I ran PBEsol calculations in the unnamed plane-wave code on 7 films with (110) faces to get their surface energy, density of states near the Fermi level and maximum atomic spin moment. The table gives the results.

| crystal | crystal structure | film | surface energy (J/m²) | DOS within 0.2 eV of the Fermi level (states/eV per atom) | max. spin moment of an atom (μB) |
|---|---|---|---|---|---|
| MnFe2Co(110) | P4mm | 5.9 Å | 3.0 | 1.33 | 2.926 |
| FeCo2Ni3(110) | P4mm | 6.9 Å | 2.8 | 1.24 | 2.907 |
| Fe4CoPt5(110) | P4/mmm | 5.7 Å | 2.6 | 1.12 | 3.140 |
| Al5Co4Pt(110) | P4/mmm | 4.0 Å | 2.3 | 1.13 | 1.079 |
| Fe3Sn(110) | Fm-3m | 8.4 Å | 1.7 | 0.92 | 2.580 |
| ZrTi3CrN5(110) | I4mm | 4.3 Å | 1.4 | 0.48 | 1.377 |
| NiCuO4(110) | Imma | 6.0 Å | 0.9 | 0.50 | 0.354 |

Of all entries, MnFe2Co(110) comes out with the highest density of states near the Fermi level (1.33 states/eV per atom), while ZrTi3CrN5(110) has the lowest (0.48 states/eV per atom). I see the density of states near the Fermi level and the surface energy rising together in most cases: a crystal with a higher density of states near the Fermi level usually has a higher surface energy. Al5Co4Pt(110) does not fit this: its density of states near the Fermi level is higher than that of Fe4CoPt5(110) (1.13 states/eV per atom against 1.12 states/eV per atom), yet its surface energy is lower (2.3 J/m² against 2.6 J/m²).